**Band gaps for crystals that contain oxygen**

This memo covers 7 crystals that contain oxygen. Their band gaps were calculated with FLEUR MaX-R8.1 using PBEsol, and the results are tabulated below. Relaxed structures from PBE served as the starting point for these calculations. Unlike the other columns, the mean atomic mass is fixed by the formula and not calculated.

| crystal | structure | band gap (eV) | mean atomic mass (u) |
|---|---|---|---|
| MgO2 | rutile | 0.0 | 18.8 |
| La2O3 | P-3m1 | 3.8 | 65.2 |
| HfTiO4 | Cmmm | 2.1 | 48.4 |
| Mn2SO | R-3m | 0.4 | 39.5 |
| TaAlO4 | P-4m2 | 3.0 | 45.3 |
| ZrHfO4 | P2_1/c | 3.6 | 55.6 |
| ErNbO4 | Cmmm | 0.0 | 54.0 |

The data suggest that the band gap is generally larger for crystals with a higher mean atomic mass. Compare ErNbO4 with TaAlO4: mean atomic mass 54.0 u against 45.3 u, band gap 0.0 eV against 3.0 eV. Here the higher mean atomic mass comes with a smaller band gap, contrary to the tendency.

PBEsol generally underestimates band gaps relative to measurement.